Here are calculated values for 13 crystals of space group P-43m that contain sulfur, covering density and lattice parameter a, obtained with MACE-MPA-0 using MACE 0.3.16. The mean atomic mass column comes straight from the chemical formula rather than from the calculations.

```
crystal    mean atomic mass (u)  density (g/cm³)   a (Å)
CdHg3S4                     105            6.496  5.9940
Cd4SeS3                      78            4.765  6.0162
TaCu3S4                      62            4.845  5.5540
MgCd3S4                      61            3.989  5.8856
Zn4TeS3                      61            4.462  5.6528
Zr3HfS8                      59            4.710  6.2982
Zn3CdS4                      55            4.197  5.5700
Zn4S3O                       47            4.341  5.2284
MgZn3S4                      44            3.461  5.5099
KLi4Ag3S4                    43            3.600  6.2078
Zn4SO3                       43            5.069  4.8187
K4SeS4                       40            2.108  6.5914
Mg3ZnS4                      33            2.466  5.6409
```

On the whole, a higher density goes along with a higher mean atomic mass in this set. The trend breaks for Zn4SO3 relative to MgCd3S4, where a higher density (5.069 g/cm³ rather than 3.989 g/cm³) comes with a mean atomic mass that is lower, namely 43 u rather than 61 u. The reason MgCd3S4 ends up less dense than Zn4SO3 despite its heavier atoms is that each atom occupies more space, 25.49 Å³ compared with 13.99 Å³. Density is the mean atomic mass over the volume per atom, so the extra volume outweighs the extra mass.